Bulk modulus and static permittivity calculated for crystals of four elements

Here we turn to 9 crystals of four elements, whose bulk modulus and static permittivity were calculated with PBE. All calculations were made in the unnamed code, and the table below sets out the results.

| crystal | bulk modulus (GPa) | static relative permittivity |
|---|---|---|
| Sc2AlGaN4 (Cm) | 198.3 | 63.86 |
| YScInN3 (Imm2) | 166.7 | 65.02 |
| ScAlGa4N6 (Cm) | 166.6 | 11.22 |
| Y2Sc3AlN6 (C2) | 161.4 | 52.37 |
| Sc3Ga2InN6 (R3) | 140.4 | 13.55 |
| Sc3GaIn2N6 (R3) | 134.3 | 13.61 |
| ZnBe3Se3S (R3m) | 73.8 | 8.50 |
| Li2CdSiSe4 (I-4) | 32.9 | 8.68 |
| Cs2Rb2BrCl3 (P4mm) | 14.6 | 10.67 |

The bulk modulus spans a range from 14.6 GPa for Cs2Rb2BrCl3 up to 198.3 GPa for Sc2AlGaN4. Crystals with a higher bulk modulus tend to have a higher static permittivity as well, though the rule is not without exceptions. The tendency does not hold for ScAlGa4N6 and Sc3GaIn2N6. Here the crystal with the higher bulk modulus, ScAlGa4N6 (166.6 GPa against 134.3 GPa), has the lower static permittivity: 11.22 against 13.61. The comparison of ZnBe3Se3S with Cs2Rb2BrCl3 likewise runs against the trend. The bulk modulus of ZnBe3Se3S is higher (73.8 GPa versus 14.6 GPa), but its static permittivity of 8.50 is lower than the 10.67 of Cs2Rb2BrCl3. Among the 6 crystals that contain scandium, the mean bulk modulus is 161.3 GPa. The remaining crystals have a mean of 40.4 GPa.